Calculated formation energy and mean nearest-neighbour distance of crystals of space group P4/mmm

The table below lists the formation energy and mean nearest-neighbour distance of 14 crystals of space group P4/mmm, calculated with LDA in VASP 6.6.1.

\begin{tabular}{lrr}
\hline
crystal & formation energy (eV/atom) & mean nearest-neighbour distance (Å) \\
\hline
In5Sb4As & 0.094 & 3.1546 \\
Ta5Mo3 & -0.162 & 2.7370 \\
Ag3Pd2 & -0.001 & 2.7076 \\
Mg2SnPCl3 & -1.161 & 2.6710 \\
TiAl6W & -0.305 & 2.6610 \\
Na2AlTlCl6 & -1.309 & 2.6190 \\
Ta2MnFe & -0.242 & 2.5987 \\
TiTaCu2 & 0.061 & 2.5823 \\
TiPbSeO2 & -1.824 & 2.2465 \\
ZrVC2 & -0.493 & 2.1778 \\
NbSnPb2O6 & -2.021 & 2.1675 \\
SrFeSO2 & -1.674 & 2.1584 \\
ZrTiPb2O6 & -2.709 & 2.1237 \\
ZrTi2Pb3O9 & -2.691 & 2.1114 \\
\hline
\end{tabular}

- At the upper end of the formation energy values is In5Sb4As with 0.094 eV/atom. At the lower end is ZrTiPb2O6 with −2.709 eV/atom.
- There is a general tendency for the mean nearest-neighbour distance to be larger in crystals whose formation energy is higher, with some departures.
- This does not hold for TiTaCu2 and Mg2SnPCl3. Although the formation energy of TiTaCu2 is higher (0.061 eV/atom compared with −1.161 eV/atom), its mean nearest-neighbour distance is smaller (2.5823 Å compared with 2.6710 Å).
- For the 5 crystals that contain oxygen, the formation energy averages −2.184 eV/atom. The remaining crystals average −0.391 eV/atom.